We calculate the effective hole masses of 8 crystals that contain sulfur with PBE+D3(BJ), using GPAW, and collect the values in the table below. The column for mean atomic mass comes from the formula alone and not from the calculations.

```json
[
  {"crystal": "Te2S", "structure": "C2", "mean atomic mass (u)": 95.8, "hole mass (mₑ)": 0.173},
  {"crystal": "Sc2Sb2Te3S3", "structure": "Cm", "mean atomic mass (u)": 81.2, "hole mass (mₑ)": 0.412},
  {"crystal": "YInSe2S", "structure": "R3m", "mean atomic mass (u)": 78.7, "hole mass (mₑ)": 0.628},
  {"crystal": "W3MoS8", "structure": "Cm", "mean atomic mass (u)": 75.3, "hole mass (mₑ)": 0.647},
  {"crystal": "Sn2Se3S", "structure": "P3m1", "mean atomic mass (u)": 84.4, "hole mass (mₑ)": 0.691},
  {"crystal": "Mo4Se3S5", "structure": "Cm", "mean atomic mass (u)": 65.1, "hole mass (mₑ)": 0.796},
  {"crystal": "MoSeS", "structure": "Pm", "mean atomic mass (u)": 69.0, "hole mass (mₑ)": 0.855},
  {"crystal": "Mo4Se5S3", "structure": "Pm", "mean atomic mass (u)": 72.9, "hole mass (mₑ)": 0.877}
]
```

Where the mean atomic mass is higher, the effective hole mass is mostly smaller. Compared with YInSe2S, Sn2Se3S has a higher mean atomic mass, 84.4 u against 78.7 u, but an effective hole mass that is larger, 0.691 mₑ against 0.628 mₑ. Splitting the table, we find a mean effective hole mass of 0.769 mₑ for the 5 crystals that contain selenium and of 0.411 mₑ for the rest.